For 18 films with (11-20) faces, the electron affinity and ionisation energy were calculated with LDA using VASP 6.6.1, and the results are given in the table. The calculations were carried out on structures that had already been relaxed with PBE.

| crystal | crystal structure | film | electron affinity (eV) | ionisation energy (eV) |
|---|---|---|---|---|
| CaAl2GaAs(11-20) | P3m1 | 8.5 Å | 3.82 | 3.935 |
| GePb3C2(11-20) | P3m1 | 6.0 Å | 3.81 | 3.996 |
| Si9Pb(11-20) | R3m | 5.9 Å | 4.22 | 4.348 |
| Sr2H3I(11-20) | P-3m1 | 4.2 Å | 1.91 | 4.764 |
| GaAlSb2(11-20) | R3m | 6.6 Å | 4.91 | 4.976 |
| Si(11-20) | R-3 | 7.1 Å, H-capped | 3.65 | 4.990 |
| SiGe(11-20) | P-3m1 | 5.9 Å, H-capped | 3.39 | 5.209 |
| GaAs(11-20) | wurtzite | 12.2 Å | 4.38 | 5.219 |
| Mg2AsI(11-20) | R3m | 8.8 Å | 4.08 | 5.278 |
| AlGaSbAs(11-20) | P3m1 | 8.5 Å | 4.23 | 5.280 |
| Al2AsP(11-20) | R3m | 7.9 Å | 4.52 | 5.729 |
| ZnSiN2(11-20) | P3m1 | 6.2 Å | 4.47 | 5.739 |
| ZnHgSe2(11-20) | P3m1 | 8.5 Å | 4.81 | 5.892 |
| NaAgBrCl(11-20) | R3m | 8.3 Å | 3.74 | 5.983 |
| GaAlN2(11-20) | P3m1 | 7.9 Å | 4.01 | 6.004 |
| KCaCO3F(11-20) | P-6m2 | 7.7 Å | 2.24 | 6.011 |
| MgZnO2(11-20) | P3m1 | 8.2 Å | 4.07 | 6.098 |
| BeSe(11-20) | wurtzite | 7.3 Å | 3.31 | 6.407 |

For the crystals considered here, ionisation energy and electron affinity vary largely independently of each other. Despite almost equal ionisation energies, 6.004 eV for GaAlN2(11-20) and 6.011 eV for KCaCO3F(11-20), the two differ markedly in electron affinity: 4.01 eV against 2.24 eV.